### Calculated Fermi velocity and density of states near the Fermi level of crystals of the CdI2 type

None of the numbers below were measured. The Fermi velocity and density of states near the Fermi level of these 6 crystals of the CdI2 type were calculated with LDA in Quantum ESPRESSO. The crystal structures were relaxed beforehand with r2SCAN+D3(BJ), a different method from the one used for these values. The mean atomic mass is not a calculated result. It follows directly from each crystal's formula.

```json
[
  {"crystal": "RuSe2", "mean Fermi velocity (×10⁵ m/s)": 2.756, "mean atomic mass (u)": 86.3, "DOS within 0.2 eV of the Fermi level (states/eV per atom)": 1.27},
  {"crystal": "CoO2", "mean Fermi velocity (×10⁵ m/s)": 1.617, "mean atomic mass (u)": 30.3, "DOS within 0.2 eV of the Fermi level (states/eV per atom)": 0.88},
  {"crystal": "VTe2", "mean Fermi velocity (×10⁵ m/s)": 2.516, "mean atomic mass (u)": 102.0, "DOS within 0.2 eV of the Fermi level (states/eV per atom)": 0.84},
  {"crystal": "NbS2", "mean Fermi velocity (×10⁵ m/s)": 4.426, "mean atomic mass (u)": 52.3, "DOS within 0.2 eV of the Fermi level (states/eV per atom)": 0.61},
  {"crystal": "NiSe2", "mean Fermi velocity (×10⁵ m/s)": 4.998, "mean atomic mass (u)": 72.2, "DOS within 0.2 eV of the Fermi level (states/eV per atom)": 0.49},
  {"crystal": "PdSe2", "mean Fermi velocity (×10⁵ m/s)": 5.571, "mean atomic mass (u)": 88.1, "DOS within 0.2 eV of the Fermi level (states/eV per atom)": 0.42}
]
```

- Crystals with a higher density of states near the Fermi level tend to have a lower Fermi velocity, though not in every case.
- The trend does not hold for RuSe2 and CoO2. With 1.27 states/eV per atom against 0.88 states/eV per atom, RuSe2 is the one whose density of states near the Fermi level is higher, but its Fermi velocity is higher (2.756 ×10⁵ m/s against 1.617 ×10⁵ m/s).
- No crystal in the table exceeds the density of states near the Fermi level of RuSe2, at 1.27 states/eV per atom, and none falls below that of PdSe2, at 0.42 states/eV per atom.